This table summarizes calculated values of band gap, ionisation energy and electron affinity for 9 films that contain nitrogen. Each value comes from rVV10, as implemented in VASP. Structural relaxation had been carried out beforehand with PBE, and these structures were used without change.

```json
[
  {"crystal": "NaGeN(11-20)", "crystal structure": "P6_3mc", "film": "9.3 Å", "band gap (eV)": 0.9, "ionisation energy (eV)": 3.278, "electron affinity (eV)": 2.394},
  {"crystal": "Y2Sc3AlN6(010)", "crystal structure": "C2/m", "film": "14.6 Å", "band gap (eV)": 0.5, "ionisation energy (eV)": 3.212, "electron affinity (eV)": 2.744},
  {"crystal": "AlBN2(11-20)", "crystal structure": "P3m1", "film": "8.6 Å", "band gap (eV)": 2.6, "ionisation energy (eV)": 5.329, "electron affinity (eV)": 2.770},
  {"crystal": "YScInN3(010)", "crystal structure": "Imm2", "film": "9.5 Å", "band gap (eV)": 1.3, "ionisation energy (eV)": 4.131, "electron affinity (eV)": 2.859},
  {"crystal": "YSc2In2N5(110)", "crystal structure": "C2/m", "film": "9.4 Å", "band gap (eV)": 0.6, "ionisation energy (eV)": 4.218, "electron affinity (eV)": 3.649},
  {"crystal": "Si3N4(0001)", "crystal structure": "P6_3/m", "film": "7.3 Å", "band gap (eV)": 1.7, "ionisation energy (eV)": 5.922, "electron affinity (eV)": 4.190},
  {"crystal": "Al2GaInN4(100)", "crystal structure": "I-4", "film": "11.5 Å", "band gap (eV)": 0.3, "ionisation energy (eV)": 4.964, "electron affinity (eV)": 4.621},
  {"crystal": "Si2GeN4(010)", "crystal structure": "P2_1/m", "film": "7.5 Å", "band gap (eV)": 0.9, "ionisation energy (eV)": 5.959, "electron affinity (eV)": 5.068},
  {"crystal": "ZnGeN2(11-20)", "crystal structure": "R3m", "film": "9.7 Å", "band gap (eV)": 0.2, "ionisation energy (eV)": 5.567, "electron affinity (eV)": 5.341}
]
```

A larger electron affinity generally goes along with a higher ionisation energy in this set. Among the departures from this tendency is YSc2In2N5(110). Its electron affinity of 3.649 eV exceeds the 2.770 eV of AlBN2(11-20), whereas its ionisation energy (4.218 eV) is lower than the 5.329 eV found for AlBN2(11-20).

If we separate the 3 crystals that contain yttrium from the rest, their mean ionisation energy is 3.854 eV, against 5.170 eV for the others. With electron affinities of 2.744 eV and 2.770 eV, Y2Sc3AlN6(010) and AlBN2(11-20) are almost alike in this respect, but their ionisation energies, 3.212 eV and 5.329 eV, are clearly apart. The highest ionisation energy in the table belongs to Si2GeN4(010) (5.959 eV), and the lowest to Y2Sc3AlN6(010) (3.212 eV).